For 8 crystals that contain palladium, we calculated the maximum zone-centre phonon frequency without LO shift, minimum optical phonon frequency and density of states near the Fermi level with LDA in GPAW 26.7.0, and the results are gathered in the table below.

| crystal | max. phonon at Γ, no LO shift (cm⁻¹) | min. optical phonon at Γ (cm⁻¹) | DOS within 0.2 eV of the Fermi level (states/eV per atom) |
|---|---|---|---|
| LiAl2Pd (Heusler) | 437.2 | 201 | 0.2 |
| MgPd3 (Cu3Au type) | 273.1 | 144 | 1.0 |
| ScPd3 (Cu3Au type) | 223.1 | 144 | 0.7 |
| ScAlPd2 (Heusler) | 277.0 | 103 | 0.5 |
| ScGaPd2 (Heusler) | 244.1 | 101 | 0.5 |
| PdGe (NiAs type) | 249.4 | 92 | 0.5 |
| HfAlPd2 (Heusler) | 243.2 | 81 | 0.6 |
| BaPd2P2 (I4/mmm) | 276.4 | 58 | 0.4 |

The density of states near the Fermi level ranges from 0.2 states/eV per atom for LiAl2Pd up to 1.0 states/eV per atom for MgPd3. There is a general tendency for the maximum zone-centre phonon frequency without LO shift to be lower in crystals whose density of states near the Fermi level is higher. Not every pair follows this. Although MgPd3 has a higher density of states near the Fermi level than ScGaPd2 (1.0 states/eV per atom against 0.5 states/eV per atom), its maximum zone-centre phonon frequency without LO shift is higher (273.1 cm⁻¹ against 244.1 cm⁻¹).